# Crystals of space group R32: calculated lattice parameter a and longitudinal speed of sound

The following table reports the lattice parameter a and longitudinal speed of sound of 9 crystals of space group R32. All values were computed at the r2SCAN level with the unnamed code.

```
crystal,a (Å),longitudinal speed of sound (km/s)
GaInTe3,7.3027,3.1
Ti3Al2W3,7.1311,5.3
Ti3Al2Mo3,7.1014,6.3
Ti3W5,7.0938,4.6
In4Se3S3,6.7651,4.4
ScInO3,5.4098,7.1
ScGaO3,5.1508,8.1
TaNb2N3,5.1053,7.9
ScAlO3,5.0672,9.6
```

Of all entries, ScAlO3 shows the highest longitudinal speed of sound, 9.6 km/s, and GaInTe3 the lowest, 3.1 km/s. In general, a larger lattice parameter a is accompanied by a lower longitudinal speed of sound. One departure from the trend involves Ti3Al2W3 and In4Se3S3: Ti3Al2W3 has the larger lattice parameter a of the two (7.1311 Å versus 6.7651 Å) but the higher longitudinal speed of sound (5.3 km/s versus 4.4 km/s). Replacing one element by the next member of its group lowers the longitudinal speed of sound each time: ScAlO3 9.6 km/s, ScGaO3 8.1 km/s, ScInO3 7.1 km/s. Separating the 3 crystals that contain oxygen from the others gives mean values of the longitudinal speed of sound of 8.3 km/s and 5.3 km/s, respectively.